We calculated the volume per atom, density and formation energy for 9 crystals that contain tellurium and collected the results in the table below. The method was PBE+D3(BJ), and the program was VASP. We did not calculate the mean atomic mass. It came straight from the formula of each crystal.

```
crystal             volume per atom (Å³)  density (g/cm³)  mean atomic mass (u)  formation energy (eV/atom)
Zr4TeSe6S (Pm)                     24.70              5.6                  83.2                      −1.176
Zr2Hf2Te3Se5 (Pm)                  25.99              7.0                 109.8                      −1.152
Ga3In5Te3Se5 (Cm)                  29.63              5.5                  97.6                      −0.391
PdPt3Te4 (Cm)                      22.23             11.2                 150.3                      −0.300
Ga5InTe6 (Cm)                      30.73              5.5                 102.4                      −0.292
In4Bi2Te8Se (Cm)                   30.84              7.1                 131.8                      −0.251
W2Mo2Te7Se (Pm)                    24.03              8.8                 127.6                      −0.210
Bi2Sb2Te5Se (P2/m)                 31.89              7.2                 137.8                      −0.196
CuSbTe2 (Pnma)                     27.95              6.5                 110.1                      −0.016
```

The mean atomic mass and the density tended to move together. Crystals whose mean atomic mass was higher mostly had a density that was higher. Not all crystals followed this. Compared with Zr4TeSe6S, Ga5InTe6 had a higher mean atomic mass, 102.4 u against 83.2 u, and still a lower density, 5.5 g/cm³ against 5.6 g/cm³. The mean density was 6.0 g/cm³ for the 3 crystals that contain indium and 7.7 g/cm³ for all the others.